Below are 9 films that contain fluorine. For each one, the table gives surface energy and ionisation energy. The values come from PBE calculations in GPAW.

```
crystal         crystal structure    film  surface energy (J/m²)  ionisation energy (eV)
Cs2ScInF6(110)              Fm-3m  13.4 Å                   0.11                   5.523
KAlF4(100)                  I-4m2  18.3 Å                   0.16                   8.876
K2SiF6(110)                 Fm-3m   8.8 Å                   0.18                   8.263
BaSnF6(11-20)                 R-3   3.8 Å                   0.19                   9.016
BaF2(111)                fluorite  14.5 Å                   0.27                   7.229
Cd2SnF6(100)               I4/mmm   7.9 Å                   0.30                   5.620
LuF3(11-20)                 P-3m1   5.8 Å                   0.44                   7.764
CoNiF4(010)                  Cmmm   6.7 Å                   0.44                   6.039
CaClF(11-20)             P6_3/mmc   5.9 Å                   0.51                   6.695
```

The highest surface energy in the table belongs to CaClF(11-20). The lowest belongs to Cs2ScInF6(110). Knowing the ionisation energy of a crystal here does not help to guess its surface energy.